Below are work function, mean nearest-neighbour distance, density of states near the Fermi level and surface energy of 10 films with (11-20) faces. All values were calculated with r2SCAN in the unnamed plane-wave code.

```
crystal          crystal structure    film  work function (eV)  mean nearest-neighbour distance (Å)  DOS within 0.2 eV of the Fermi level (states/eV per atom)  surface energy (J/m²)
LiTiO2(11-20)                 R-3m   5.8 Å                2.75                               1.9287                                                        0.4                  1.854
CaSiGe(11-20)                  R3m  11.8 Å                3.10                               2.6052                                                        0.2                  1.018
YTaC2(11-20)                  R-3m   8.1 Å                3.36                               2.2145                                                        0.3                  2.611
SrPdP(11-20)              P6_3/mmc  10.2 Å                3.60                               2.6066                                                        0.7                  1.133
Sc4GaPt3(11-20)               R-3m   6.9 Å                3.71                               2.7414                                                        0.6                  1.257
ThAg2(11-20)                P6/mmm   4.8 Å                3.83                               3.0780                                                        1.1                  1.259
NbN(11-20)               NiAs type   8.9 Å                3.84                               2.1177                                                        0.3                  2.826
ThLuAl6(11-20)               P-6m2   6.3 Å                3.84                               2.8032                                                        0.7                  1.441
TiB2(11-20)                 P6/mmm   9.1 Å                4.62                               1.9306                                                        0.4                  4.193
Ni2SbAs(11-20)               P-6m2   9.4 Å                4.81                               2.3990                                                        0.6                  0.997
```

A higher density of states near the Fermi level generally goes with a larger mean nearest-neighbour distance here, though not in every case. Compare LiTiO2(11-20) and CaSiGe(11-20). LiTiO2(11-20) has a higher density of states near the Fermi level (0.4 states/eV per atom vs 0.2 states/eV per atom), but its mean nearest-neighbour distance is smaller: 1.9287 Å vs 2.6052 Å. Of all entries, ThAg2(11-20) has the highest density of states near the Fermi level, 1.1 states/eV per atom, and CaSiGe(11-20) the lowest density of states near the Fermi level, 0.2 states/eV per atom.